### Table of films with (11-20) faces with ionisation energy, electron affinity and minimum direct gap

Here are 10 films with (11-20) faces with their ionisation energy, electron affinity and minimum direct gap. These values come from PBE0@PBE calculations run in GPAW. The crystal structures were relaxed beforehand with PBEsol, not with the method used for these values.

| crystal | crystal structure | film | ionisation energy (eV) | electron affinity (eV) | minimum direct gap (eV) |
|---|---|---|---|---|---|
| Ca2BrCl3(11-20) | P-6m2 | 11.8 Å | 7.6 | 1.419 | 6.13 |
| AlBN2(11-20) | – | 9 Å, Al at the surface | 6.4 | 1.739 | 4.65 |
| MgZnO2(11-20) | R3m | 8.1 Å | 7.4 | 2.956 | 4.55 |
| Be2CdHgS4(11-20) | P3m1 | 3.7 Å | 7.1 | 2.980 | 4.13 |
| AlP(11-20) | wurtzite | 9.7 Å | 6.6 | 3.368 | 3.31 |
| GaInS3(11-20) | R3c | 6.4 Å | 7.2 | 4.454 | 2.79 |
| InAlN2(11-20) | P3m1 | 9.9 Å | 6.4 | 3.696 | 2.75 |
| Si(11-20) | P6_3/mmc | 11.5 Å, H-capped | 5.3 | 2.925 | 2.66 |
| In2AsP(11-20) | P3m1 | 8.4 Å | 5.9 | 3.380 | 2.56 |
| SnPbSeS(11-20) | R3m | 6.3 Å | 4.8 | 3.535 | 1.71 |

If you sort by minimum direct gap, Ca2BrCl3(11-20) comes out on top with 6.13 eV and SnPbSeS(11-20) at the bottom with 1.71 eV. As a rough rule, crystals with a larger minimum direct gap here also tend to have a higher ionisation energy, though not in every case. Compare AlBN2(11-20) with GaInS3(11-20). Although AlBN2(11-20) has the larger minimum direct gap, 4.65 eV against 2.79 eV, its ionisation energy of 6.4 eV is lower than that of GaInS3(11-20), 7.2 eV. If you take the 3 entries that contain indium, their minimum direct gap averages 2.70 eV. For the others the average is 3.88 eV.